## Crystals of space group P4/mmm that contain molybdenum compared by minimum optical phonon frequency, density and volume per atom

We calculated the minimum optical phonon frequency, density and volume per atom of 6 crystals of space group P4/mmm that contain molybdenum with r2SCAN, using the unnamed code, and collected the results in the table below.

| crystal | min. optical phonon at Γ (cm⁻¹) | density (g/cm³) | volume per atom (Å³) |
|---|---|---|---|
| PtMo | 130 | 15.954 | 15.146 |
| RuMo | 157 | 11.226 | 14.572 |
| CoRuMo2 | 140 | 10.706 | 13.646 |
| AlCo2Mo | 174 | 8.373 | 11.938 |
| Al5Mo3 | 100 | 5.819 | 15.081 |
| Ti2Al5Mo | 137 | 4.377 | 15.488 |

On the whole, the minimum optical phonon frequency goes down as the volume per atom goes up: where the volume per atom is larger, the minimum optical phonon frequency is mostly lower. The trend does not hold for Ti2Al5Mo and Al5Mo3. The volume per atom is 15.488 Å³ for Ti2Al5Mo and 15.081 Å³ for Al5Mo3, while the minimum optical phonon frequency is 137 cm⁻¹ for Ti2Al5Mo, which is higher than the 100 cm⁻¹ of Al5Mo3.